### Scandium vacancies: defect formation energy and density of states near the Fermi level

Here are 10 scandium vacancies with their defect formation energy and density of states near the Fermi level. Every value comes from a PBEsol calculation in GPAW.

| crystal | crystal structure | defect | defect formation energy (eV) | DOS within 0.4 eV of the Fermi level (states/eV per atom) |
|---|---|---|---|---|
| Sc3In | Cu3Au type | Sc vacancy, cell of 31 atoms | 1.367 | 1.37 |
| ScHfFe4 | F-43m | Sc vacancy, cell of 23 atoms | 3.514 | 0.92 |
| ScHfSi | P6_3/mmc | Sc vacancy, cell of 35 atoms | 1.897 | 0.84 |
| Li2ScAg2 | C2/m | Sc vacancy, cell of 29 atoms | 0.976 | 0.50 |
| ScNbSi4 | I4/mmm | Sc vacancy, cell of 23 atoms | 3.040 | 0.49 |
| ScTaInC | P6_3mc | Sc vacancy, +0.8% biaxial strain in the (0001) plane, cell of 31 atoms | 4.811 | 0.43 |
| ScHf2C3 | P-3m1 | Sc vacancy, cell of 23 atoms | 8.740 | 0.40 |
| ScAl2As3 | P-6m2 | Sc vacancy, cell of 23 atoms | 3.753 | 0.36 |
| ScNbC2 | R-3m | Sc vacancy, +1% biaxial strain in the (0001) plane, cell of 27 atoms | 8.211 | 0.32 |
| YSc3B8 | P6/mmm | Sc vacancy, cell of 23 atoms | 5.559 | 0.28 |

As the defect formation energy goes up, the density of states near the Fermi level mostly goes down. Take the Sc vacancy in ScHfFe4 and the Sc vacancy in Li2ScAg2: the defect formation energy is higher for the Sc vacancy in ScHfFe4 (3.514 eV against 0.976 eV), but the density of states near the Fermi level is higher (0.92 states/eV per atom against 0.50 states/eV per atom). The density of states near the Fermi level spans from the Sc vacancy in YSc3B8, at 0.28 states/eV per atom, to the Sc vacancy in Sc3In, at 1.37 states/eV per atom. The mean density of states near the Fermi level is 0.38 states/eV per atom for the 3 crystals that contain carbon and 0.68 states/eV per atom for all the others.